Crystals that contain aluminium: minimum direct gap, mean nearest-neighbour distance and formation energy

Here we compare 15 crystals that contain aluminium. For each, the table gives the minimum direct gap, mean nearest-neighbour distance and formation energy. These were calculated with revPBE, using GPAW.

```
crystal             minimum direct gap (eV)  mean nearest-neighbour distance (Å)  formation energy (eV/atom)
YAlO3 (R-3c)                           5.11                                 1.99                     -3.0824
SrHfAl2O6 (P4/mmm)                     2.76                                 2.01                     -2.6635
ScAl2GaO6 (R3)                         4.07                                 1.93                     -2.6062
LuAlGa2O6 (R3)                         3.17                                 1.98                     -2.2982
ScAlCu2O4 (P-3m1)                      2.20                                 1.93                     -2.0014
AlInO3 (R-3c)                          1.98                                 1.98                     -1.9851
AlInCu2O4 (P-3m1)                      1.21                                 1.94                     -1.3471
ScAlN2 (R-3m)                          2.64                                 2.14                     -1.3170
YAlN2 (R-3m)                           2.23                                 2.23                     -1.0743
YAlGaN3 (Imm2)                         1.29                                 2.12                     -0.6542
Al3As2P (Imm2)                         1.70                                 2.43                     -0.5374
AlInAsP (R3m)                          1.02                                 2.47                     -0.3940
MgAl2C2 (P-3m1)                        2.95                                 2.13                     -0.1061
AlIn3N4 (Cm)                           0.29                                 2.05                     -0.0732
AlGaInN3 (Imm2)                        1.12                                 2.11                     -0.0255
```

Crystals with a higher formation energy mostly have a smaller minimum direct gap. This is a tendency, not a strict rule. MgAl2C2 and AlInCu2O4 do not fit the tendency. MgAl2C2 has a higher formation energy (-0.1061 eV/atom, against -1.3471 eV/atom for AlInCu2O4). Its minimum direct gap is larger all the same (2.95 eV, against 1.21 eV). The minimum direct gap is largest for YAlO3 (5.11 eV). It is smallest for AlIn3N4 (0.29 eV).